**Results for crystals of space group P3m1: density and maximum zone-centre phonon frequency without LO shift**

The table lists the density and maximum zone-centre phonon frequency without LO shift of 16 crystals of space group P3m1, which we calculate with PET-OMat-S in UPET 0.3.1. The formula alone gives the mean atomic mass, so this column is not a calculated result.

```json
[
  {"crystal": "InAu2Sb3", "density (g/cm³)": 7.805, "max. phonon at Γ, no LO shift (cm⁻¹)": 158.56, "mean atomic mass (u)": 145.67},
  {"crystal": "InAu3Pd", "density (g/cm³)": 13.268, "max. phonon at Γ, no LO shift (cm⁻¹)": 157.65, "mean atomic mass (u)": 162.43},
  {"crystal": "Zn3Pb5SeS7", "density (g/cm³)": 5.460, "max. phonon at Γ, no LO shift (cm⁻¹)": 287.64, "mean atomic mass (u)": 95.97},
  {"crystal": "CuAg2Ru", "density (g/cm³)": 10.360, "max. phonon at Γ, no LO shift (cm⁻¹)": 224.47, "mean atomic mass (u)": 95.09},
  {"crystal": "TiNbCrN3", "density (g/cm³)": 6.644, "max. phonon at Γ, no LO shift (cm⁻¹)": 564.71, "mean atomic mass (u)": 39.13},
  {"crystal": "MgGeN2", "density (g/cm³)": 4.205, "max. phonon at Γ, no LO shift (cm⁻¹)": 787.64, "mean atomic mass (u)": 31.24},
  {"crystal": "LiGaTe2", "density (g/cm³)": 4.977, "max. phonon at Γ, no LO shift (cm⁻¹)": 318.87, "mean atomic mass (u)": 82.97},
  {"crystal": "Zr2Fe8WMo", "density (g/cm³)": 9.502, "max. phonon at Γ, no LO shift (cm⁻¹)": 337.60, "mean atomic mass (u)": 75.75},
  {"crystal": "NbSi5Ge3C3", "density (g/cm³)": 4.497, "max. phonon at Γ, no LO shift (cm⁻¹)": 843.31, "mean atomic mass (u)": 40.60},
  {"crystal": "Al2BSbAs2", "density (g/cm³)": 4.153, "max. phonon at Γ, no LO shift (cm⁻¹)": 551.55, "mean atomic mass (u)": 56.06},
  {"crystal": "TiMo3C4", "density (g/cm³)": 6.601, "max. phonon at Γ, no LO shift (cm⁻¹)": 672.03, "mean atomic mass (u)": 47.97},
  {"crystal": "Zn3Sn5SeS7", "density (g/cm³)": 3.871, "max. phonon at Γ, no LO shift (cm⁻¹)": 326.70, "mean atomic mass (u)": 68.32},
  {"crystal": "Sc2GaBBi4", "density (g/cm³)": 6.547, "max. phonon at Γ, no LO shift (cm⁻¹)": 438.70, "mean atomic mass (u)": 125.80},
  {"crystal": "GaB2Sb2As", "density (g/cm³)": 5.680, "max. phonon at Γ, no LO shift (cm⁻¹)": 607.70, "mean atomic mass (u)": 68.30},
  {"crystal": "CoNiRuSi6", "density (g/cm³)": 5.182, "max. phonon at Γ, no LO shift (cm⁻¹)": 360.76, "mean atomic mass (u)": 43.02},
  {"crystal": "Co5Ni2Pt3", "density (g/cm³)": 13.099, "max. phonon at Γ, no LO shift (cm⁻¹)": 291.05, "mean atomic mass (u)": 99.73}
]
```

InAu3Pd gives the lowest maximum zone-centre phonon frequency without LO shift we find in this table, 157.65 cm⁻¹, while NbSi5Ge3C3 gives the highest maximum zone-centre phonon frequency without LO shift, 843.31 cm⁻¹. As a tendency, the table pairs a higher maximum zone-centre phonon frequency without LO shift with a lower mean atomic mass. Sc2GaBBi4 and LiGaTe2 go against this tendency. The maximum zone-centre phonon frequency without LO shift of Sc2GaBBi4 is higher (438.70 cm⁻¹ against 318.87 cm⁻¹), yet its mean atomic mass is higher (125.80 u against 82.97 u).

The results say nothing about whether all of these crystals can be made. Some of them exist only on paper.